# Calculated change in volume per atom and distance to the site's neighbours of point defects in crystals that contain platinum

This entry covers 13 point defects in crystals that contain platinum. Their change in volume per atom and distance to the site's neighbours were calculated with r2SCAN+rVV10, using the unnamed plane-wave code.

```json
[
  {"crystal": "PtS", "crystal structure": "P4_2/m", "defect": "Ag-doped, cell of 32 atoms", "change in volume (%)": 1.344, "mean distance to neighbours (Å)": 2.4697},
  {"crystal": "Pt3Se2S4", "crystal structure": "P-3m1", "defect": "8.33% Bi", "change in volume (%)": 3.711, "mean distance to neighbours (Å)": 2.7182},
  {"crystal": "HfPtSn2S8", "crystal structure": "P3m1", "defect": "Br-doped, cell of 36 atoms", "change in volume (%)": 1.194, "mean distance to neighbours (Å)": 2.8507},
  {"crystal": "Al2Pt", "crystal structure": "antifluorite", "defect": "Ga-doped, cell of 48 atoms", "change in volume (%)": 0.331, "mean distance to neighbours (Å)": 2.6222},
  {"crystal": "PtSeS", "crystal structure": "C2/m", "defect": "25% Sb", "change in volume (%)": 6.519, "mean distance to neighbours (Å)": 2.6482},
  {"crystal": "Pt2Si", "crystal structure": "I4/mmm", "defect": "Co-doped, cell of 24 atoms", "change in volume (%)": -1.719, "mean distance to neighbours (Å)": 2.6279},
  {"crystal": "PtN2", "crystal structure": "Pa-3", "defect": "In-doped, cell of 48 atoms", "change in volume (%)": 1.457, "mean distance to neighbours (Å)": 2.1782},
  {"crystal": "Ga3Pt2", "crystal structure": "P-3m1", "defect": "Cu-doped, cell of 30 atoms", "change in volume (%)": -0.525, "mean distance to neighbours (Å)": 2.6739},
  {"crystal": "Ni3Pt", "crystal structure": "Cu3Au type", "defect": "Ir-doped, cell of 32 atoms", "change in volume (%)": -0.160, "mean distance to neighbours (Å)": 2.5362},
  {"crystal": "AlCuPt2", "crystal structure": "P4/mmm", "defect": "Ag-doped, cell of 32 atoms", "change in volume (%)": 1.321, "mean distance to neighbours (Å)": 2.7483},
  {"crystal": "Ni3PtSi2Ge2", "crystal structure": "Pm", "defect": "8.33% Cu", "change in volume (%)": 0.734, "mean distance to neighbours (Å)": 2.6260},
  {"crystal": "PtSe2", "crystal structure": "CdI2 type", "defect": "Ru-doped, cell of 27 atoms", "change in volume (%)": -3.487, "mean distance to neighbours (Å)": 2.4813},
  {"crystal": "FePt3", "crystal structure": "P4/mmm", "defect": "Ni-doped, cell of 32 atoms", "change in volume (%)": -0.309, "mean distance to neighbours (Å)": 2.7336}
]
```

Of all entries, Br-doped HfPtSn2S8 shows the largest distance to the site's neighbours (2.8507 Å). The smallest distance to the site's neighbours belongs to In-doped PtN2 (2.1782 Å). No clear link between distance to the site's neighbours and change in volume per atom appears here.